# Table of maximum shift of a host atom, defect formation energy and outward shift of the neighbours for rhodium vacancies

The table below covers 12 rhodium vacancies. Its columns give the maximum shift of a host atom, defect formation energy and outward shift of the neighbours. None of these values was measured. They come from MACE-MPA-0 calculations in MACE 0.3.16.

\begin{tabular}{lrrrrr}
\hline
crystal & crystal structure & defect & max. shift of a host atom (Å) & defect formation energy (eV) & mean outward shift of neighbours (Å) \\
\hline
LaRh3B2 & P6/mmm & Rh vacancy, cell of 35 atoms & 0.10 & 2.873 & 0.019 \\
LaLuRh6B4 & P6/mmm & Rh vacancy, cell of 35 atoms & 0.16 & 2.818 & -0.024 \\
TaCo2Rh & P4/mmm & Rh vacancy, cell of 31 atoms & 0.07 & 2.666 & -0.038 \\
Al2RhRu & P4/mmm & Rh vacancy, cell of 31 atoms & 0.04 & 2.369 & -0.041 \\
ScRh & CsCl type & Rh vacancy, cell of 31 atoms & 0.02 & 2.356 & -0.024 \\
Al3NiPtRh & P4mm & Rh vacancy, cell of 23 atoms & 0.07 & 2.056 & -0.064 \\
Rh & fcc & Rh vacancy, cell of 26 atoms & 0.02 & 1.934 & -0.023 \\
Ga2RhRu & Heusler & Rh vacancy, cell of 31 atoms & 0.06 & 1.710 & -0.064 \\
RhB & NiAs type & Rh vacancy, cell of 31 atoms & 0.25 & 1.567 & 0.071 \\
Rh3Si2 & P-3m1 & Rh vacancy (11-fold site), cell of 29 atoms & 0.17 & 1.010 & -0.045 \\
Pt5Rh3 & I4/mmm & Rh vacancy (next to 10 Pt and 2 Rh), cell of 31 atoms & 0.05 & 0.885 & -0.042 \\
Al2Rh & P4/mmm & Rh vacancy, cell of 23 atoms & 0.06 & 0.666 & -0.041 \\
\hline
\end{tabular}

There is no clear link between the maximum shift of a host atom and the outward shift of the neighbours here.

All defects here are neutral, and their energies refer to atoms exchanged with the pure elements.